Calculations with r2SCAN in VASP 6.6.1 were carried out for 12 carbon-doped crystals. The table lists the resulting substitution energy, maximum atomic spin moment, change in volume per atom and distance to the site's neighbours.

| crystal | crystal structure | defect | substitution energy (eV) | max. spin moment of an atom (μB) | change in volume (%) | mean distance to neighbours (Å) |
|---|---|---|---|---|---|---|
| Zr3Si3N8 | R3 | C-doped, cell of 28 atoms | 4.490 | 0.205 | 0.07 | 2.09 |
| AlGa5N6 | R3 | C-doped, cell of 48 atoms | 3.916 | 0.207 | 0.49 | 1.96 |
| YScInN3 | Cm | C-doped, cell of 24 atoms | 3.788 | 0.270 | 0.86 | 2.37 |
| YSc2N3 | I4/mmm | C-doped, cell of 30 atoms | 4.030 | 0.309 | 0.77 | 2.36 |
| GaAl3N4 | Pm | C-doped, cell of 32 atoms | 4.504 | 0.332 | 1.02 | 1.97 |
| Si2GeN4 | R3m | C-doped, cell of 28 atoms | 3.903 | 0.340 | 1.14 | 1.95 |
| Y2PF3 | Cmmm | C-doped, cell of 24 atoms | 3.568 | 0.364 | -3.89 | 2.55 |
| ScAlN2 | P3m1 | C-doped, cell of 36 atoms | 5.092 | 0.376 | 0.76 | 2.07 |
| Si3N4 | I-43d | C-doped, cell of 28 atoms | 3.186 | 0.386 | 1.24 | 1.82 |
| Si5GeN8 | Cc | C-doped, cell of 28 atoms | 3.640 | 0.394 | 1.37 | 1.82 |
| Si2SnN4 | Cc | C-doped, cell of 28 atoms | 2.766 | 0.399 | 1.09 | 1.84 |
| Sn3N4 | P31c | C-doped, cell of 28 atoms | 2.708 | 0.426 | 0.65 | 2.11 |

A mean distance to the site's neighbours of 2.43 Å was found for the 3 crystals that contain yttrium, compared with 1.96 Å for the remainder. As a rule, where the change in volume per atom was larger, the distance to the site's neighbours was smaller. C-doped YScInN3 and C-doped AlGa5N6 went against this trend. C-doped YScInN3 had the larger change in volume per atom of the two (0.86 % against 0.49 %), yet its distance to the site's neighbours was larger: 2.37 Å against 1.96 Å. The tendency also failed for C-doped YSc2N3 compared with C-doped Zr3Si3N8. The change in volume per atom was larger for C-doped YSc2N3, at 0.77 % against 0.07 % for C-doped Zr3Si3N8, and yet the distance to the site's neighbours of C-doped YSc2N3, at 2.36 Å, was larger than the 2.09 Å of C-doped Zr3Si3N8.